We calculate the density and formation energy of 10 crystals of space group Fm-3m with PET-OMAD-S in UPET, and the table below gives the results. We take the mean atomic mass from the formula, not from the calculations.

<table>
<tr><th>crystal</th><th>density (g/cm³)</th><th>mean atomic mass (u)</th><th>formation energy (eV/atom)</th></tr>
<tr><td>Li6MgCl8</td><td>2.203</td><td>23</td><td>-1.89</td></tr>
<tr><td>Ba2ScSbS6</td><td>4.339</td><td>63</td><td>-1.33</td></tr>
<tr><td>K2AgBiI6</td><td>4.581</td><td>116</td><td>-0.89</td></tr>
<tr><td>K2AuBiI6</td><td>5.004</td><td>125</td><td>-0.83</td></tr>
<tr><td>Mg2ScTaS6</td><td>3.488</td><td>47</td><td>-0.78</td></tr>
<tr><td>LaLuB12</td><td>5.334</td><td>32</td><td>-0.26</td></tr>
<tr><td>Mg6SiTe2C</td><td>3.493</td><td>44</td><td>-0.26</td></tr>
<tr><td>In3Au</td><td>9.855</td><td>135</td><td>0.00</td></tr>
<tr><td>Ag3Au</td><td>12.868</td><td>130</td><td>0.00</td></tr>
<tr><td>NbV3</td><td>7.239</td><td>61</td><td>0.05</td></tr>
</table>

NbV3 has the highest formation energy in the table, 0.05 eV/atom, and Li6MgCl8 has the lowest formation energy, -1.89 eV/atom. The formation energy tends to rise with the density: where the density is higher, the formation energy is mostly higher too. K2AuBiI6 and Mg6SiTe2C go against this tendency: K2AuBiI6 has the higher density (5.004 g/cm³ against 3.493 g/cm³), yet its formation energy is lower, -0.83 eV/atom against -0.26 eV/atom. Likewise, Ba2ScSbS6 shows the higher density (4.339 g/cm³, compared with 3.488 g/cm³ for Mg2ScTaS6), while its formation energy is lower: -1.33 eV/atom against -0.78 eV/atom for Mg2ScTaS6.